### Table of band gap and effective hole mass: crystals that contain scandium

This table collects 6 crystals that contain scandium. Their band gap and effective hole mass were calculated with GPAW at the GLLB-SC level. We started from structures that had been relaxed with PBEsol. Mean atomic masses are taken from the formulas and are not part of the calculated output.

```
crystal	band gap (eV)	hole mass (mₑ)	mean atomic mass (u)
ScAlN2 (P4/mmm)	2.25	0.43	24.99
YScGaInN4 (P2/m)	0.80	0.59	46.80
YSc2GaN4 (Cm)	2.16	0.63	38.07
Y3Sc2GaN6 (P3m1)	1.63	0.65	42.53
ScAl2BiO6 (I-42m)	4.91	1.04	40.39
ScAl2GaN4 (P-42m)	4.95	2.27	28.08
```

As a rule of thumb for this set, the higher the mean atomic mass, the smaller the band gap, with some exceptions. The trend does not hold for ScAl2BiO6 and ScAlN2. ScAl2BiO6 has a higher mean atomic mass than ScAlN2 (40.39 u and 24.99 u). Its band gap of 4.91 eV is still larger than the 2.25 eV of ScAlN2. Of all entries, YScGaInN4 has the smallest band gap and ScAl2GaN4 the largest, at 0.80 eV and 4.95 eV respectively. Grouping the rows helps here: the crystals that contain yttrium, 3 in all, have a mean band gap of 1.53 eV, and the others have a mean of 4.04 eV. Not all of these crystals are necessarily makeable, and calculations like these cannot settle that. Some exist only on paper.